**Calculated mean nearest-neighbour distance, formation energy and Fermi velocity for crystals of space group Pmm2**

The mean nearest-neighbour distance, formation energy and Fermi velocity shown here for 11 crystals of space group Pmm2 come from PBEsol calculations run in VASP.

<table>
<tr><th>crystal</th><th>mean nearest-neighbour distance (Å)</th><th>formation energy (eV/atom)</th><th>mean Fermi velocity (×10⁵ m/s)</th></tr>
<tr><td>MnNiPd2</td><td>2.5717</td><td>-0.039</td><td>2.25</td></tr>
<tr><td>MgCrPBr</td><td>2.4385</td><td>-0.284</td><td>2.81</td></tr>
<tr><td>MnFe3</td><td>2.3841</td><td>-0.055</td><td>3.06</td></tr>
<tr><td>Li2ScTa</td><td>2.7457</td><td>0.389</td><td>3.16</td></tr>
<tr><td>MgCuPI</td><td>2.4156</td><td>-0.280</td><td>3.43</td></tr>
<tr><td>AlPt2Mo</td><td>2.6867</td><td>-0.536</td><td>3.62</td></tr>
<tr><td>NbGeSnC</td><td>2.2371</td><td>0.533</td><td>4.22</td></tr>
<tr><td>PtIrWMo</td><td>2.7230</td><td>-0.339</td><td>5.29</td></tr>
<tr><td>LiBTeS</td><td>2.1530</td><td>-0.335</td><td>9.63</td></tr>
<tr><td>Ag3Au</td><td>2.8425</td><td>-0.034</td><td>11.38</td></tr>
<tr><td>CaSe3</td><td>2.6797</td><td>-0.890</td><td>13.25</td></tr>
</table>

The largest mean nearest-neighbour distance in the table belongs to Ag3Au (2.8425 Å), the smallest to LiBTeS (2.1530 Å). In these data, Fermi velocity and mean nearest-neighbour distance do not appear to be related in any clear way.